Single layers: ionisation energy, minimum direct gap and electron affinity

This table covers 9 single layers. For each crystal it gives the ionisation energy, minimum direct gap and electron affinity. The values come from calculations with PBE, run in ABINIT 10.8.3. The crystal structures had been relaxed beforehand with a different method, PBEsol.

\begin{tabular}{lrrr}
\hline
crystal & ionisation energy (eV) & minimum direct gap (eV) & electron affinity (eV) \\
\hline
LiBr & 7.3 & 5.519 & 1.89 \\
WMoTe4 & 4.7 & 1.174 & 3.55 \\
ZnCdCl4 & 7.8 & 4.204 & 3.58 \\
AlBP2 & 5.3 & 1.784 & 3.59 \\
WMoSe4 & 5.2 & 1.549 & 3.61 \\
InTe & 5.0 & 1.709 & 3.71 \\
BiSbBr6 & 6.7 & 2.690 & 4.11 \\
AlBSb2 & 4.8 & 1.000 & 4.13 \\
KBiCl4 & 7.4 & 2.923 & 4.66 \\
\hline
\end{tabular}

The largest minimum direct gap belongs to LiBr. The smallest minimum direct gap belongs to AlBSb2. As a rule, a larger minimum direct gap goes with a higher ionisation energy in this table. Compare LiBr with ZnCdCl4. The minimum direct gap is larger for LiBr (5.519 eV against 4.204 eV). The ionisation energy is lower for LiBr (7.3 eV against 7.8 eV). This runs against the tendency.